## Formation energy and basal-plane thermal expansion coefficient at 300 K of crystals of space group P-3m1

Calculated values of the formation energy and basal-plane thermal expansion coefficient at 300 K are reported for 6 crystals of space group P-3m1. All calculations were performed with UPET 0.3.1 at the PET-OMAD-S level.

```
crystal	formation energy (eV/atom)	basal-plane thermal expansion coefficient at 300 K (×10⁻⁶/K)
HfTaC2	-0.4196	5.40
CaCd2Sb2	-0.4624	19.32
BaMg2As2	-0.9372	14.49
ZrHf2C3	-0.9837	6.16
Sc2InN3	-1.3196	7.02
YSc2N3	-1.9823	10.57
```

Within this table, the basal-plane thermal expansion coefficient at 300 K shows no systematic dependence on the formation energy. Among the crystals listed, HfTaC2 exhibits the highest formation energy, at -0.4196 eV/atom, while YSc2N3 exhibits the lowest, at -1.9823 eV/atom.